The table below lists the elastic constant C44, bulk modulus, lattice parameter a and minimum optical phonon frequency of 13 crystals of space group Pm-3m, all of which were calculated with SevenNet-l3i5 in SevenNet.

\begin{tabular}{lrrrr}
\hline
crystal & C44 (GPa) & bulk modulus (GPa) & a (Å) & min. optical phonon at Γ (cm⁻¹) \\
\hline
Ca3MgO & 26.53 & 30.92 & 5.0298 & 129.94 \\
TiIn3N4 & 71.38 & 193.56 & 4.5907 & -226.72 \\
Sc3InN & 49.01 & 91.51 & 4.4752 & 107.98 \\
Hf3CrN4 & 70.05 & 238.57 & 4.4696 & -146.45 \\
Nb4CN3 & 49.09 & 290.33 & 4.4629 & -49.47 \\
Mg4N & 29.66 & 67.40 & 4.3604 & 183.61 \\
Cr3InN4 & 77.16 & 206.12 & 4.3322 & -256.15 \\
CeIr3B & 20.59 & 197.50 & 4.2833 & -122.76 \\
ZnCu3O4 & 67.14 & 168.14 & 4.2566 & 124.74 \\
Al3NiN & 52.11 & 235.12 & 3.9003 & 83.14 \\
AlFe3C & 58.58 & 199.99 & 3.7547 & 116.25 \\
VCo3N & 67.57 & 219.08 & 3.7089 & 105.18 \\
VMn3N & 69.56 & 152.82 & 3.7047 & -130.35 \\
\hline
\end{tabular}

The minimum optical phonon frequency and the elastic constant C44 appear to be inversely linked, since a higher minimum optical phonon frequency generally comes with a lower elastic constant C44 in this set. When ZnCu3O4 and CeIr3B are compared, the tendency is reversed: ZnCu3O4 has the higher minimum optical phonon frequency, 124.74 cm⁻¹ against -122.76 cm⁻¹, yet its elastic constant C44 is higher, 67.14 GPa against 20.59 GPa. Among the 3 crystals that contain indium, the minimum optical phonon frequency averages -124.96 cm⁻¹, whereas the other crystals average 29.38 cm⁻¹. Any negative entries among the phonon frequencies in the table represent imaginary frequencies. These tell us that the structure cannot be stable in this form.